**Calculated mean nearest-neighbour distance and lattice parameter c, crystals of space group Pnnm**

Runs in the unnamed code with r2SCAN+D3(BJ)+SOC gave the mean nearest-neighbour distance and lattice parameter c of the 7 crystals of space group Pnnm listed in the table.

```
crystal  mean nearest-neighbour distance (Å)  c (Å)
PtSi2                                  2.379   2.80
Bi2SO2                                 2.358   3.84
W2C                                    2.105   3.01
Nb2C                                   2.165   3.07
PtGe2                                  2.489   2.92
PtSn2                                  2.678   3.45
Mo2C                                   2.095   3.01
```

The lattice parameter c and the mean nearest-neighbour distance did not follow each other in any clear way here. PtSn2 came out with the largest mean nearest-neighbour distance (2.678 Å), while Mo2C had the smallest mean nearest-neighbour distance (2.095 Å). With one element replaced by the next one down its group, the mean nearest-neighbour distance went up each time (PtSi2 2.379 Å, PtGe2 2.489 Å, PtSn2 2.678 Å).